**Crystals of three elements, calculated maximum zone-centre phonon frequency without LO shift, minimum optical phonon frequency and volume per atom**

This page collects calculated maximum zone-centre phonon frequency without LO shift, minimum optical phonon frequency and volume per atom for 13 crystals of three elements. The calculations used PET-MAD-S 1.6 in UPET 0.3.1. The column for mean atomic mass comes from the formula alone.

```
crystal   structure  mean atomic mass (u)  max. phonon at Γ, no LO shift (cm⁻¹)  min. optical phonon at Γ (cm⁻¹)  volume per atom (Å³)
HfTi3C4        Pmmm                    46                                 679.4                             -306                  11.7
Sc5GaN6       P-6m2                    32                                 685.1                              129                  13.0
Al3CuRu2     P4/mmm                    58                                 391.4                              120                  13.1
HfTiC           R3m                    79                                 569.9                              183                  14.7
TiAl2Cu        P3m1                    41                                 347.8                               88                  15.1
Al6Cu2Ru      P-3m1                    43                                 315.1                               91                  16.2
Al2SbAs      Pmn2_1                    63                                 361.6                               62                  26.1
TlAgSe2       I-42d                   118                                 176.0                               22                  29.1
Cd5TeSe4      I-4m2                   101                                 190.2                               33                  30.1
Si2GeSb4     P2_1/m                    88                                 345.1                              -41                  32.8
CdPbSe2       P-4m2                   119                                 155.5                               25                  34.1
Ca3SbP         Pmm2                    55                                 281.7                               63                  34.5
K6SiTe         Pmmm                    49                                 157.9                              -43                  56.2
```

Of all entries, Sc5GaN6 has the highest maximum zone-centre phonon frequency without LO shift, 685.1 cm⁻¹. CdPbSe2 has the lowest one, 155.5 cm⁻¹. The volume per atom and the maximum zone-centre phonon frequency without LO shift tend to move in opposite directions.

The tendency does not hold for Si2GeSb4 compared with TlAgSe2. Si2GeSb4 has the larger volume per atom, 32.8 Å³ against 29.1 Å³. Its maximum zone-centre phonon frequency without LO shift of 345.1 cm⁻¹ is still higher than the 176.0 cm⁻¹ of TlAgSe2. Sc5GaN6 and Al3CuRu2 have nearly the same volume per atom, 13.0 Å³ and 13.1 Å³. Their maximum zone-centre phonon frequency without LO shift differs clearly: 685.1 cm⁻¹ against 391.4 cm⁻¹. Averaged over the 3 crystals that contain selenium, the maximum zone-centre phonon frequency without LO shift is 173.9 cm⁻¹. For the rest it is 413.5 cm⁻¹.

Negative values in the phonon table stand for imaginary frequencies. An imaginary frequency means the structure is not stable in this form.